### Densities of states near the Fermi level computed for a set of crystals of space group R-3m

For 14 crystals of space group R-3m, the densities of states near the Fermi level were calculated with HSE06 using the unnamed code, and the results are given below. All structures used here had been relaxed beforehand with r2SCAN. Mean atomic masses were taken from the formulas and did not come from the calculations.

<table>
<tr><th>crystal</th><th>mean atomic mass (u)</th><th>DOS within 0.2 eV of the Fermi level (states/eV per atom)</th></tr>
<tr><td>Pt</td><td>195</td><td>1.186</td></tr>
<tr><td>Pt3Ru2</td><td>157</td><td>0.834</td></tr>
<tr><td>Sb3Te2</td><td>124</td><td>0.462</td></tr>
<tr><td>Sc4GaPt3</td><td>104</td><td>0.404</td></tr>
<tr><td>Ru</td><td>101</td><td>0.669</td></tr>
<tr><td>Hf2Al3Pd</td><td>91</td><td>0.507</td></tr>
<tr><td>Sc2AsTe</td><td>73</td><td>0.375</td></tr>
<tr><td>Sc2AsSe</td><td>61</td><td>0.337</td></tr>
<tr><td>Zr3C2</td><td>60</td><td>0.332</td></tr>
<tr><td>Sc2AsS</td><td>49</td><td>0.303</td></tr>
<tr><td>Sc2AsO</td><td>45</td><td>0.343</td></tr>
<tr><td>ScNbC2</td><td>40</td><td>0.106</td></tr>
<tr><td>Sc3S2</td><td>40</td><td>0.594</td></tr>
<tr><td>TiNiSi4</td><td>36</td><td>0.261</td></tr>
</table>

As a tendency, the density of states near the Fermi level was higher for crystals with a higher mean atomic mass. Against this tendency, the density of states near the Fermi level of Sc2AsSe (0.337 states/eV per atom) was lower than that of Sc3S2 (0.594 states/eV per atom), even though its mean atomic mass was higher (61 u against 40 u). The 3 crystals that contain platinum had a mean density of states near the Fermi level of 0.808 states/eV per atom, the others one of 0.390 states/eV per atom. The highest density of states near the Fermi level was found for Pt, at 1.186 states/eV per atom. The lowest density of states near the Fermi level belonged to ScNbC2, at 0.106 states/eV per atom.